**Crystals of three elements: maximum zone-centre phonon frequency without LO shift and volume per atom**

The following table holds calculated values. It gives the maximum zone-centre phonon frequency without LO shift and volume per atom for 15 crystals of three elements. The calculations used SevenNet-0+D3(BJ) in SevenNet.

```
crystal  structure  max. phonon at Γ, no LO shift (cm⁻¹)  volume per atom (Å³)
HfSiO4      I4_1/a                                850.93                  9.69
SiCO4         F222                               1317.31                 10.64
TiSnO4        Cmmm                                748.11                 11.46
Ge3CO8          C2                               1032.20                 12.35
LuIn3O6         R3                                577.10                 13.17
InAsO4      P3_121                                842.70                 15.00
KNaF2         R-3m                                283.92                 15.50
NaLaO2        R-3m                                415.88                 15.90
Th2SeN2     I4/mmm                                559.42                 20.30
Ga3InS4       P3m1                                323.81                 22.63
SnSiO4       F-43m                               1055.62                 22.69
Sr2Cl2O       Cmmm                                401.68                 23.65
ZnSnSe2        R3m                                233.41                 26.92
Au2IBr      I4_1md                                204.41                 30.95
InAlSb2        R3m                                289.37                 31.97
```

The largest volume per atom belongs to InAlSb2. The smallest volume per atom belongs to HfSiO4. The table shows a tendency. The volume per atom mostly falls as the maximum zone-centre phonon frequency without LO shift grows. SnSiO4 and LuIn3O6 form an exception. SnSiO4 has the higher maximum zone-centre phonon frequency without LO shift of the two, with 1055.62 cm⁻¹ against 577.10 cm⁻¹. Its volume per atom, however, is larger, with 22.69 Å³ against 13.17 Å³. Compare KNaF2 with InAlSb2. Their maximum zone-centre phonon frequency without LO shift is close, at 283.92 cm⁻¹ and 289.37 cm⁻¹. Their volume per atom is clearly different, at 15.50 Å³ and 31.97 Å³.